For 14 crystals that contain iodine, the table shows shear modulus and longitudinal speed of sound. These are results of MACE-MPA-0 calculations run in MACE 0.3.16. Mean atomic mass is taken from the formula rather than calculated.

\begin{tabular}{lrrrr}
\hline
crystal & structure & shear modulus (GPa) & longitudinal speed of sound (km/s) & mean atomic mass (u) \\
\hline
La10Sn6ICl & P-31m & 26 & 3.49 & 125.76 \\
Sc2PI3 & P4/mmm & 25 & 3.99 & 83.60 \\
BaZrPI & R3m & 18 & 3.30 & 96.61 \\
Pt2IN & P-4m2 & 18 & 2.88 & 132.77 \\
CuI & zinc blende & 14 & 3.17 & 95.22 \\
Li2IBr & P4/mmm & 13 & 3.26 & 55.17 \\
MgZnPI & Pmm2 & 12 & 3.66 & 61.89 \\
BaSrI2O & Ima2 & 9 & 2.86 & 98.95 \\
BaSr3I4O2 & Cm & 8 & 2.78 & 93.98 \\
K3I2Cl & P-3m1 & 7 & 2.83 & 67.76 \\
RbLuAsI & R3m & 7 & 2.11 & 115.56 \\
Cs6I4O & R-3c & 5 & 2.05 & 120.10 \\
Rb3I2Br & P-3m1 & 5 & 2.25 & 98.35 \\
Na3LiI4 & P-43m & 3 & 2.40 & 72.94 \\
\hline
\end{tabular}

As a rule, though with exceptions, a crystal with a higher longitudinal speed of sound here also has a higher shear modulus. Not every pair follows the tendency. MgZnPI has a higher longitudinal speed of sound than Pt2IN (3.66 km/s and 2.88 km/s), but its shear modulus is lower (12 GPa and 18 GPa). Likewise for Na3LiI4 and RbLuAsI. The longitudinal speed of sound of Na3LiI4 is higher (2.40 km/s against 2.11 km/s), but its shear modulus is lower (3 GPa against 7 GPa). At the top of the range in longitudinal speed of sound stands Sc2PI3, with 3.99 km/s. At the bottom stands Cs6I4O, with 2.05 km/s.

A calculated crystal is not necessarily one that can be made, and some of those here exist only on paper.